The table below lists distance to the site's neighbours and density of states near the Fermi level for 11 magnesium-doped crystals. All values were calculated at the r2SCAN level with VASP.

| crystal | crystal structure | defect | mean distance to neighbours (Å) | DOS within 0.4 eV of the Fermi level (states/eV per atom) |
|---|---|---|---|---|
| CaRh2 | cubic Laves | Mg-doped, cell of 24 atoms | 3.07 | 0.860 |
| TiSi | Cmmm | Mg-doped, cell of 32 atoms | 2.77 | 0.549 |
| Na5Li3 | Im-3m | Mg-doped, cell of 32 atoms | 3.38 | 0.487 |
| ScAl2 | cubic Laves | Mg-doped, cell of 24 atoms | 3.19 | 0.465 |
| Si7Ge | R-3m | Mg-doped, cell of 32 atoms | 2.69 | 0.460 |
| WN | WC type | Mg-doped, cell of 36 atoms | 2.20 | 0.451 |
| AuSn | NiAs type | Mg-doped, cell of 32 atoms | 2.84 | 0.305 |
| LiNiO2 | I4_1/amd | Mg-doped, cell of 32 atoms | 2.01 | 0.292 |
| ZnCu | CsCl type | Mg-doped, cell of 32 atoms | 2.60 | 0.245 |
| Si2GeC | R3m | Mg-doped, cell of 28 atoms | 2.57 | 0.123 |
| Al3Ga3PN5 | P3m1 | Mg-doped, cell of 36 atoms | 2.10 | 0.034 |

A larger distance to the site's neighbours mostly goes with a higher density of states near the Fermi level in this set. A counterexample is Mg-doped Na5Li3 against Mg-doped CaRh2: its distance to the site's neighbours is larger (3.38 Å against 3.07 Å), but its density of states near the Fermi level of 0.487 states/eV per atom is lower than the 0.860 states/eV per atom of Mg-doped CaRh2. Mg-doped Na5Li3 has the largest distance to the site's neighbours in this set (3.38 Å). The smallest value is that of Mg-doped LiNiO2 (2.01 Å).